In the table that follows, each of 13 crystals that contain tin is listed with its minimum direct gap, volume per atom and density, as calculated in CP2K 2026.2 with optB88-vdW.

```
crystal     structure  minimum direct gap (eV)  volume per atom (Å³)  density (g/cm³)
Sr2TiSnO6        I4/m                    2.748                12.988              5.6
Ca2CdSnCl8       P4mm                    2.268                28.038              2.9
Ba2TiSnO6        Amm2                    2.149                14.236              6.3
SrSnO3         I4/mcm                    1.616                13.745              6.1
BaSnO2           P4mm                    1.396                19.157              6.2
ZnSnO3            R-3                    1.333                11.952              6.4
PtSnS4          P-3m1                    1.285                21.238              5.8
Rb2Sn2O3         R-3m                    1.179                24.111              4.5
BaSnPCl           R3m                    1.173                32.281              4.1
SnO2             C2/c                    0.971                16.671              5.0
Zr2PtSnS8        C2/m                    0.797                22.077              4.7
Sn3Se5S          P3m1                    0.491                26.804              5.4
ZnHgSn2O4        P4mm                    0.455                18.024              6.5
```

If we order the crystals by density, the volume per atom mostly decreases along the list, so a higher density tends to come with a smaller volume per atom. A case that runs against it is ZnHgSn2O4, whose density of 6.5 g/cm³ exceeds the 5.6 g/cm³ of Sr2TiSnO6, while its volume per atom of 18.024 Å³ is larger than the value for Sr2TiSnO6, 12.988 Å³. At first sight one might expect Sr2TiSnO6 to be denser, because its atoms take up less room. The atoms of ZnHgSn2O4, however, are heavier on average, with a mean mass of 70.9 u compared with 43.8 u for Sr2TiSnO6. Density is the mean atomic mass divided by the volume per atom, and here the larger mass wins, so ZnHgSn2O4 is the denser crystal. Likewise, PtSnS4 has a higher density than SnO2 (5.8 g/cm³ versus 5.0 g/cm³), but its volume per atom is larger, with 21.238 Å³ for PtSnS4 compared with 16.671 Å³ for SnO2. Why is PtSnS4 denser than SnO2 when its atoms have more room? The answer is the mass of those atoms. With a mean atomic mass of 73.7 u, against 50.2 u for SnO2, the numerator in mean atomic mass over volume per atom grows by more than the denominator, and the density of PtSnS4 comes out higher. The volume per atom ranges from 11.952 Å³ for ZnSnO3 up to 32.281 Å³ for BaSnPCl. Averaging the volume per atom over the 8 crystals that contain oxygen gives 16.361 Å³, compared with 26.088 Å³ for the rest.